### Comparing band gaps across crystals of four elements

For 6 crystals of four elements, we compute the band gaps with r2SCAN, using VASP 6.6.1, and collect the results in the table below. The crystal structures come from an earlier relaxation with PBE. We obtain the mean atomic mass from the formula, not from the calculations.

| crystal | mean atomic mass (u) | band gap (eV) |
|---|---|---|
| Cd3CoAgAu3 (P4mm) | 136.87 | 0.00 |
| ZrNb3Mo2N6 (P3m1) | 53.82 | 0.00 |
| HfMn2SnO6 (R3) | 50.31 | 1.88 |
| HfAl2CdO6 (P-3m1) | 44.09 | 2.30 |
| Zr2HfCN2 (Imm2) | 66.83 | 0.00 |
| HfGe2SnO8 (Cm) | 47.54 | 2.70 |

The mean atomic mass and the band gap mostly move in opposite directions: a higher mean atomic mass usually comes with a smaller band gap. HfGe2SnO8 does not follow this trend. Its mean atomic mass is higher than that of HfAl2CdO6 (47.54 u against 44.09 u), but its band gap is larger (2.70 eV against 2.30 eV). Averaged over the 3 crystals that contain oxygen, the band gap is 2.29 eV. For the remaining crystals, the mean is 0.00 eV.